Computed values of Poisson's ratio and elastic constant C33 for crystals of space group I4/mmm

Listed here are 9 crystals of space group I4/mmm together with their Poisson's ratio and elastic constant C33, each value having been calculated at the SevenNet-0 level in SevenNet.

```
crystal      Poisson's ratio  C33 (GPa)
LiAgS                   0.39       44.2
CsRb3I2Br2              0.39       25.0
CoCu8                   0.38      169.7
Cs2Sn2BrCl5             0.35       39.3
Co2Au                   0.33      128.3
Ce2AsO2                 0.33      116.3
Hf2TiP2O                0.32      253.7
Ba3Y2O5F2               0.31      127.0
Ba2Hf2SO5               0.26      251.6
```

A higher Poisson's ratio is usually accompanied by a lower elastic constant C33 in this table. Not every pair follows the trend. CoCu8, whose Poisson's ratio is higher than that of Ce2AsO2 (0.38 versus 0.33), has an elastic constant C33 of 169.7 GPa, which is higher than the 116.3 GPa found for Ce2AsO2. The 4 crystals that contain oxygen have a mean Poisson's ratio of 0.30, compared with 0.37 for the others.